### Table of maximum zone-centre phonon frequency without LO shift, mean nearest-neighbour distance and elastic constant C11 for crystals of two elements

This table gives calculated maximum zone-centre phonon frequency without LO shift, mean nearest-neighbour distance and elastic constant C11 for 14 crystals of two elements. The method is MACE-MPA-0, and the program is MACE.

\begin{tabular}{lrrrr}
\hline
crystal & structure & max. phonon at Γ, no LO shift (cm⁻¹) & mean nearest-neighbour distance (Å) & C11 (GPa) \\
\hline
ThPt2 & cubic Laves & 205.05 & 2.9270 & 208.6 \\
Au3Pd & Cu3Au type & 151.55 & 2.9055 & 168.4 \\
Ta3Sb2 & R-3m & 167.75 & 2.8498 & 193.4 \\
YGa5 & P6/mmm & 199.91 & 2.8023 & 65.1 \\
TaRh3 & Cu3Au type & 203.46 & 2.7599 & 442.1 \\
NbV & CsCl type & 204.89 & 2.7333 & 229.6 \\
V7Rh & Im-3m & 279.16 & 2.5953 & 301.4 \\
Cu3Ru & P-6m2 & 223.85 & 2.5709 & 251.2 \\
Ni3Pd4 & R-3m & 260.97 & 2.5673 & 273.2 \\
TaFe3 & Fm-3m & 228.23 & 2.5651 & 264.1 \\
CuSe & P4\_2/mmc & 217.92 & 2.4195 & 82.5 \\
SnP2 & Pa-3 & 432.04 & 2.3269 & 112.9 \\
Au3N & ReO3 type & 273.27 & 2.1606 & 107.9 \\
Ga6O & R-3m & 506.20 & 2.1134 & 82.5 \\
\hline
\end{tabular}

The elastic constant C11 does not follow the mean nearest-neighbour distance in any clear way within this set. A mean elastic constant C11 of 299.9 GPa holds for the 3 crystals that contain tantalum, against 171.2 GPa for the rest. The highest elastic constant C11 belongs to TaRh3 (442.1 GPa), the lowest elastic constant C11 to YGa5 (65.1 GPa). With almost equal mean nearest-neighbour distances (2.7599 Å and 2.7333 Å), TaRh3 and NbV still differ clearly in elastic constant C11, at 442.1 GPa and 229.6 GPa.